This table gives mean nearest-neighbour distance, elastic constant C33 and elastic constant C12 for 11 crystals of four elements. The values are not measured. They were calculated with PET-OMAD-S, using UPET.

| crystal | structure | mean nearest-neighbour distance (Å) | C33 (GPa) | C12 (GPa) |
|---|---|---|---|---|
| KNaMg2As2 | P4mm | 2.8846 | 44.8 | 8.64 |
| GaInBN3 | P3m1 | 1.7843 | 446.8 | 271.29 |
| AlIn2Sb2N | I-4m2 | 2.4438 | 82.6 | 46.13 |
| Mg2AlAuTe4 | I-42m | 2.6815 | 55.1 | 38.10 |
| YAl2In2N5 | I-4m2 | 2.0307 | 197.7 | 69.46 |
| MgZn2SeS2 | P3m1 | 2.3743 | 118.9 | 44.41 |
| ScAlB2N4 | P3m1 | 1.6686 | 506.4 | 259.32 |
| Ga3InB2Sb6 | P3m1 | 2.4752 | 131.5 | 37.11 |
| InCuAu2Sb | P3m1 | 2.7045 | 130.2 | 94.39 |
| Al4Ga3As2P5 | R3m | 2.3777 | 150.6 | 49.72 |
| Al2Ga4P3N3 | P3m1 | 2.0631 | 239.0 | 72.44 |

KNaMg2As2 has the largest mean nearest-neighbour distance, 2.8846 Å. ScAlB2N4 has the smallest, 1.6686 Å. The table shows a tendency for the mean nearest-neighbour distance to decrease as the elastic constant C33 increases. Some crystals do not fit this tendency.

Compare Ga3InB2Sb6 and MgZn2SeS2. Ga3InB2Sb6 has the higher elastic constant C33, 131.5 GPa against 118.9 GPa. Its mean nearest-neighbour distance, however, is larger: 2.4752 Å against 2.3743 Å. The tendency also fails for InCuAu2Sb and AlIn2Sb2N. InCuAu2Sb has the higher elastic constant C33 of the two (130.2 GPa and 82.6 GPa), yet the mean nearest-neighbour distance of InCuAu2Sb, 2.7045 Å, is larger than the 2.4438 Å of AlIn2Sb2N.